### Calculated Young's modulus, elastic constant C12 and elastic constant C44 of crystals of two elements

This entry gives the calculated Young's modulus, elastic constant C12 and elastic constant C44 for 14 crystals of two elements, obtained with vdW-DF-cx in VASP.

```
crystal    structure  Young's modulus (GPa)  C12 (GPa)  C44 (GPa)
NbC        rock salt                 505.61        126     164.41
CdO        rock salt                 130.53        108      44.93
ZnO        rock salt                 177.52        151      82.21
GaAs     zinc blende                 103.84         48      53.40
FeMo       CsCl type                 160.67        228     103.68
CO2         P4_2/mnm                   6.85          5       5.10
LaIn3     Cu3Au type                  82.29         39      35.92
MoSb       CsCl type                 240.76        110      92.40
ZrRu       CsCl type                 224.50        120      69.45
GaSb     zinc blende                  73.23         37      36.94
LaAl2    cubic Laves                 116.62         34      42.72
GaP      zinc blende                 129.43         59      66.34
BaAl2    cubic Laves                  79.70         24      33.50
GaN      zinc blende                 265.05        146     151.36
```

The table shows a tendency for the Young's modulus to be higher when the elastic constant C44 is higher. One exception involves FeMo and ZrRu. The elastic constant C44 of FeMo (103.68 GPa) exceeds that of ZrRu (69.45 GPa), while its Young's modulus (160.67 GPa) is lower than that of ZrRu (224.50 GPa). NbC shows the highest Young's modulus in the table, at 505.61 GPa, while CO2 shows the lowest Young's modulus, at 6.85 GPa.